For 13 crystals of space group P2_1/c, the band gaps given here were computed at the LDA level using VASP. Structural relaxation was carried out beforehand with PBEsol, and the resulting structures were used without further change. Of the quantities listed, the mean atomic mass is the one determined by the formula and not by the calculations. Measured band gaps are usually larger than those calculated with LDA.

| crystal | mean atomic mass (u) | band gap (eV) |
|---|---|---|
| SiO2 | 20.0 | 5.497 |
| ZrHfO4 | 55.6 | 3.634 |
| ZrO2 | 41.1 | 3.535 |
| CaMgO4 | 21.4 | 3.404 |
| LiNbO3 | 29.6 | 3.342 |
| ZrSiO4 | 30.6 | 2.530 |
| TiO2 | 26.6 | 2.150 |
| ZrTiO4 | 33.8 | 2.086 |
| CsGaSe3 | 87.9 | 1.504 |
| CuP2 | 41.8 | 0.771 |
| SnO2 | 50.2 | 0.459 |
| PdSeS | 72.5 | 0.000 |
| Pt2SiGe | 122.7 | 0.000 |

In general, the mean atomic mass falls as the band gap rises, though not in every case. One departure concerns ZrHfO4 and TiO2. The band gap is 3.634 eV for ZrHfO4 and 2.150 eV for TiO2, while the mean atomic mass is 55.6 u and 26.6 u respectively, so the mean atomic mass of ZrHfO4 is higher despite the larger band gap. Averaged over the 9 crystals that contain oxygen, the band gap is 2.960 eV. The remaining crystals average 0.569 eV.